Calculations with PET-OMAD-S in UPET gave mean nearest-neighbour distance, formation energy and elastic constant C33 for 10 crystals that contain copper, as tabulated below.

| crystal | structure | mean nearest-neighbour distance (Å) | formation energy (eV/atom) | C33 (GPa) |
|---|---|---|---|---|
| CuAuSb2 | P-3m1 | 2.689 | −0.0350 | 148.93 |
| Cu2AgAu | P4/mmm | 2.671 | 0.0012 | 154.62 |
| CuRh3 | P-6m2 | 2.628 | 0.0542 | 399.82 |
| CuRu3 | P-6m2 | 2.603 | 0.1349 | 431.12 |
| AlCu | P4/mmm | 2.596 | −0.1751 | 142.48 |
| Al2CuPd | P-3m1 | 2.505 | −0.3112 | 184.87 |
| BaCu2AsP | P4mm | 2.492 | −0.3339 | 76.40 |
| HfZnCu2Se4 | I-4 | 2.418 | −0.5784 | 83.24 |
| MgCu2GeSe4 | I-4 | 2.406 | −0.4598 | 82.90 |
| CuAsN2 | I-42d | 1.899 | 0.4004 | 213.05 |

In most pairs of crystals, the one with the higher elastic constant C33 also has the higher formation energy. Al2CuPd and CuAuSb2 run against this tendency. Al2CuPd has the higher elastic constant C33, 184.87 GPa against 148.93 GPa, yet its formation energy is lower: −0.3112 eV/atom against −0.0350 eV/atom. Of all entries, CuRu3 shows the highest elastic constant C33 and BaCu2AsP the lowest: 431.12 GPa against 76.40 GPa.

Calculations like these say nothing about whether every crystal here can be made, and some are known only on paper.